**Volume per atom and transverse speed of sound in crystals that contain sulfur, computed values**

Each row is one of 15 crystals that contain sulfur. The columns give the volume per atom and transverse speed of sound. These are calculated values (PET-OMat-S, UPET).

```
crystal,volume per atom (Å³),transverse speed of sound (km/s)
ZnSiS3 (R3c),17.31,2.810
CdCu2SiS4 (Aem2),20.01,2.359
Li2SeS (P6_3mc),17.93,2.346
MoSn3S8 (R-3m),24.33,2.327
Zn5Te2Se2S (Cm),25.13,2.232
BeCd2SeS2 (P3m1),23.20,2.202
CsLuS2 (R-3m),28.14,2.170
Mg3HgSeS3 (P3m1),24.97,2.141
AuIrS2 (R-3m),19.64,1.921
PtSn3Se7S (Cm),26.74,1.833
ZnCdHg4S6 (Cm),25.57,1.723
Fe8Te6SeS (Amm2),22.14,1.709
Cd5Te3SeS (Pm),32.87,1.624
Cd2HgSe2S (P3m1),28.90,1.624
CdHg3TeSeS2 (Amm2),30.17,1.407
```

CdHg3TeSeS2 has the lowest transverse speed of sound of all entries. ZnSiS3 has the highest transverse speed of sound. Compare the volume per atom and transverse speed of sound columns. Mostly, where the volume per atom is larger, the transverse speed of sound is lower. Not all crystals follow it. CsLuS2 has a larger volume per atom than Fe8Te6SeS, 28.14 Å³ versus 22.14 Å³. Its transverse speed of sound, however, is higher: 2.170 km/s versus 1.709 km/s. The mean transverse speed of sound is 1.724 km/s for the 4 crystals that contain mercury. It is 2.139 km/s for the remaining crystals.